## Crystals of space group I-4m2: density, formation energy, Fermi velocity and mean nearest-neighbour distance

I calculated the density, formation energy, Fermi velocity and mean nearest-neighbour distance of 9 crystals of space group I-4m2 with PBE, running SIESTA 5.4.2, and set out the values in the table below.

```json
[
  {"crystal": "Cu2AgIr", "density (g/cm³)": 12.5, "formation energy (eV/atom)": 0.330, "mean Fermi velocity (×10⁵ m/s)": 2.59, "mean nearest-neighbour distance (Å)": 2.666},
  {"crystal": "AlCu2Pt", "density (g/cm³)": 10.8, "formation energy (eV/atom)": -0.511, "mean Fermi velocity (×10⁵ m/s)": 7.95, "mean nearest-neighbour distance (Å)": 2.652},
  {"crystal": "TaSi", "density (g/cm³)": 10.2, "formation energy (eV/atom)": 0.135, "mean Fermi velocity (×10⁵ m/s)": 6.30, "mean nearest-neighbour distance (Å)": 2.543},
  {"crystal": "TiCuAgRu", "density (g/cm³)": 9.1, "formation energy (eV/atom)": -0.101, "mean Fermi velocity (×10⁵ m/s)": 2.99, "mean nearest-neighbour distance (Å)": 2.583},
  {"crystal": "SnPb", "density (g/cm³)": 8.6, "formation energy (eV/atom)": 0.105, "mean Fermi velocity (×10⁵ m/s)": 11.61, "mean nearest-neighbour distance (Å)": 3.183},
  {"crystal": "GePb", "density (g/cm³)": 8.6, "formation energy (eV/atom)": 0.283, "mean Fermi velocity (×10⁵ m/s)": 11.21, "mean nearest-neighbour distance (Å)": 3.003},
  {"crystal": "InPb", "density (g/cm³)": 8.5, "formation energy (eV/atom)": 0.103, "mean Fermi velocity (×10⁵ m/s)": 9.85, "mean nearest-neighbour distance (Å)": 3.190},
  {"crystal": "GaPb", "density (g/cm³)": 8.4, "formation energy (eV/atom)": 0.168, "mean Fermi velocity (×10⁵ m/s)": 10.05, "mean nearest-neighbour distance (Å)": 3.007},
  {"crystal": "TiAlAgRu", "density (g/cm³)": 7.6, "formation energy (eV/atom)": -0.289, "mean Fermi velocity (×10⁵ m/s)": 3.31, "mean nearest-neighbour distance (Å)": 2.671}
]
```

The mean nearest-neighbour distance ranges from 2.543 Å for TaSi to 3.190 Å for InPb. There is a tendency, though not a strict one, for the mean nearest-neighbour distance to increase with the Fermi velocity. I note an exception in TaSi and Cu2AgIr. Although TaSi has a higher Fermi velocity (6.30 ×10⁵ m/s) than Cu2AgIr (2.59 ×10⁵ m/s), its mean nearest-neighbour distance of 2.543 Å is smaller than the 2.666 Å found for Cu2AgIr.